**Calculated band gap, bulk modulus and maximum zone-centre phonon frequency without LO shift of crystals of space group Cm**

The table below lists the band gap, bulk modulus and maximum zone-centre phonon frequency without LO shift of 8 crystals of space group Cm, calculated with GFN1-xTB in tblite.

```
crystal     band gap (eV)  bulk modulus (GPa)  max. phonon at Γ, no LO shift (cm⁻¹)
Si6Ge5Sn              0.1               76.05                                   465
Si3PbC4               2.5              175.27                                   799
GaB3P2N2              0.9              158.13                                   873
B3AsPN                0.4              206.69                                   919
Si4Ge3SnC2            0.0              107.21                                   670
Ge13Sn                0.0               69.07                                   235
SiGe11                0.0               68.07                                   307
NbSi3Ge2C2            0.0               94.07                                   820
```

The band gap and the bulk modulus tend to increase together: crystals with a larger band gap mostly show a higher bulk modulus. The tendency does not hold for Si6Ge5Sn and Si4Ge3SnC2. The band gap is 0.1 eV for Si6Ge5Sn and 0.0 eV for Si4Ge3SnC2, but the bulk modulus of Si6Ge5Sn, 76.05 GPa, is lower than the 107.21 GPa of Si4Ge3SnC2.